### Crystals of space group P3m1 that contain carbon: elastic constant C11, elastic constant C12, Young's modulus and elastic constant C44

The table below lists the elastic constant C11, elastic constant C12, Young's modulus and elastic constant C44 of 15 crystals of space group P3m1 that contain carbon, calculated with PET-OMat-S in UPET 0.3.1. Some of the crystals here exist only on paper, and calculations of this kind cannot show whether all of them can be made.

```json
[
  {"crystal": "Hf4PtSnC4", "C11 (GPa)": 166.7, "C12 (GPa)": 94.9, "Young's modulus (GPa)": 81.6, "C44 (GPa)": 22.3},
  {"crystal": "Ge5Sn2C", "C11 (GPa)": 79.1, "C12 (GPa)": 44.4, "Young's modulus (GPa)": 66.2, "C44 (GPa)": 29.6},
  {"crystal": "Si5Ge3PbC3", "C11 (GPa)": 147.5, "C12 (GPa)": 53.5, "Young's modulus (GPa)": 129.5, "C44 (GPa)": 50.6},
  {"crystal": "Al2CS", "C11 (GPa)": 218.7, "C12 (GPa)": 65.2, "Young's modulus (GPa)": 143.9, "C44 (GPa)": 38.6},
  {"crystal": "Ta2Nb3MoC6", "C11 (GPa)": 505.1, "C12 (GPa)": 182.1, "Young's modulus (GPa)": 418.6, "C44 (GPa)": 200.4},
  {"crystal": "Si7SnC8", "C11 (GPa)": 415.3, "C12 (GPa)": 86.2, "Young's modulus (GPa)": 357.1, "C44 (GPa)": 118.1},
  {"crystal": "VGaC2", "C11 (GPa)": 255.7, "C12 (GPa)": 142.4, "Young's modulus (GPa)": 139.8, "C44 (GPa)": 39.6},
  {"crystal": "Nb3WMo2C3", "C11 (GPa)": 431.5, "C12 (GPa)": 130.9, "Young's modulus (GPa)": 298.6, "C44 (GPa)": 90.4},
  {"crystal": "Ti2MoCN2", "C11 (GPa)": 451.9, "C12 (GPa)": 160.0, "Young's modulus (GPa)": 336.5, "C44 (GPa)": 132.7},
  {"crystal": "CaBe2CS", "C11 (GPa)": 195.9, "C12 (GPa)": 44.6, "Young's modulus (GPa)": 166.9, "C44 (GPa)": 61.2},
  {"crystal": "Si12Sn3C", "C11 (GPa)": 138.3, "C12 (GPa)": 57.0, "Young's modulus (GPa)": 112.1, "C44 (GPa)": 40.4},
  {"crystal": "TiTa2WC2N2", "C11 (GPa)": 460.6, "C12 (GPa)": 131.7, "Young's modulus (GPa)": 393.3, "C44 (GPa)": 158.3},
  {"crystal": "Si2C", "C11 (GPa)": 205.8, "C12 (GPa)": 37.6, "Young's modulus (GPa)": 187.8, "C44 (GPa)": 74.2},
  {"crystal": "ZrNb3Mo2C3", "C11 (GPa)": 364.1, "C12 (GPa)": 110.3, "Young's modulus (GPa)": 212.8, "C44 (GPa)": 56.0},
  {"crystal": "VGaGeC", "C11 (GPa)": 115.7, "C12 (GPa)": 80.5, "Young's modulus (GPa)": 67.5, "C44 (GPa)": 27.0}
]
```

Of all entries, Hf4PtSnC4 has the lowest elastic constant C44 at 22.3 GPa, and Ta2Nb3MoC6 the highest at 200.4 GPa. Taken as a whole, the table shows a tendency for the elastic constant C44 to be higher in crystals whose Young's modulus is higher.

Hf4PtSnC4 goes against this trend. Its Young's modulus is higher than that of Ge5Sn2C, 81.6 GPa against 66.2 GPa. Yet its elastic constant C44 is lower, 22.3 GPa against 29.6 GPa. Among the 4 crystals that contain molybdenum, the elastic constant C44 averages 119.9 GPa, while the others average 60.0 GPa.